## Elemental crystals: Fermi velocity and density

For 9 elemental crystals, VASP calculations at the optB88-vdW level give the Fermi velocity and density shown below.

```
crystal  structure  mean Fermi velocity (×10⁵ m/s)  density (g/cm³)
Ti             bcc                           3.043            4.710
Ti          P6/mmm                           2.230            4.733
Nb             hcp                           4.524            8.214
Fe             bcc                           4.032            8.260
Cu          I4/mmm                          10.986            8.781
Mo             hcp                           5.322            9.888
Hf             fcc                           4.697           13.408
Au             bcc                          13.786           18.086
Pt             bcc                           6.559           20.316
```

Of all entries, Pt has the highest density (20.316 g/cm³) and Ti (bcc) the lowest (4.710 g/cm³). As Fermi velocity rises, density mostly rises too. Cu and Hf break the pattern. The Fermi velocity of Cu is higher (10.986 ×10⁵ m/s against 4.697 ×10⁵ m/s), but its density is lower (8.781 g/cm³ against 13.408 g/cm³).